Using VASP with r2SCAN, I calculated the effective hole mass and lattice parameter c of 6 crystals of space group P-3m1 that contain phosphorus, and these are the values.

```
crystal    hole mass (mₑ)  c (Å)
NaLi2LaP2           0.483  7.079
Mg3P2               0.357  6.528
Cs3P2Br9            1.056  9.354
Cs3P2Cl9            0.958  8.879
SrCa2P2             0.780  7.493
CaZn2P2             0.242  6.817
```

Broadly, the lattice parameter c rises with the effective hole mass across the table, though not in every case. One exception is Mg3P2: its effective hole mass is larger than that of CaZn2P2 (0.357 mₑ against 0.242 mₑ), yet its lattice parameter c is smaller (6.528 Å against 6.817 Å).